## Poisson's ratio and formation energy for a set of crystals that contain calcium

I run MACE-MPA-0 calculations in MACE for 14 crystals that contain calcium, and the table shows the resulting Poisson's ratio and formation energy.

```json
[
  {"crystal": "CaCdO2", "structure": "P4/mmm", "Poisson's ratio": 0.2726, "formation energy (eV/atom)": -2.1439},
  {"crystal": "CaPb3", "structure": "Cu3Au type", "Poisson's ratio": 0.3164, "formation energy (eV/atom)": -0.3215},
  {"crystal": "Ca5CdO6", "structure": "Cm", "Poisson's ratio": 0.3363, "formation energy (eV/atom)": -2.7223},
  {"crystal": "CaIn2Se4", "structure": "I-42m", "Poisson's ratio": 0.3713, "formation energy (eV/atom)": -0.8996},
  {"crystal": "Ca12Si3SnO4", "structure": "Im-3m", "Poisson's ratio": 0.2211, "formation energy (eV/atom)": -1.5718},
  {"crystal": "SrCaZnN2", "structure": "Cmcm", "Poisson's ratio": 0.2873, "formation energy (eV/atom)": -0.6569},
  {"crystal": "CaMg5Se6", "structure": "Cm", "Poisson's ratio": 0.3546, "formation energy (eV/atom)": -1.3377},
  {"crystal": "CaIn2SbP", "structure": "P6_3mc", "Poisson's ratio": 0.2959, "formation energy (eV/atom)": -0.4827},
  {"crystal": "Ca3ZnO4", "structure": "R-3m", "Poisson's ratio": 0.3305, "formation energy (eV/atom)": -2.6534},
  {"crystal": "Ca3SnO", "structure": "Pm-3m", "Poisson's ratio": 0.2067, "formation energy (eV/atom)": -1.6908},
  {"crystal": "Ca2ZnCdO4", "structure": "P-42m", "Poisson's ratio": 0.3768, "formation energy (eV/atom)": -2.1250},
  {"crystal": "BaSr2Ca15", "structure": "C2/m", "Poisson's ratio": 0.3047, "formation energy (eV/atom)": 0.0136},
  {"crystal": "Ca2GeO4", "structure": "Pbam", "Poisson's ratio": 0.2670, "formation energy (eV/atom)": -2.5957},
  {"crystal": "Ca2LiReO6", "structure": "Fm-3m", "Poisson's ratio": 0.3152, "formation energy (eV/atom)": -2.3782}
]
```

Between the formation energy and the Poisson's ratio, this table shows no clear relation. CaCdO2 has a Poisson's ratio of 0.2726 and Ca2ZnCdO4 one of 0.3768, although their formation energy is almost the same (-2.1439 eV/atom and -2.1250 eV/atom). Ca3SnO has the lowest Poisson's ratio, 0.2067, and Ca2ZnCdO4 the highest, 0.3768.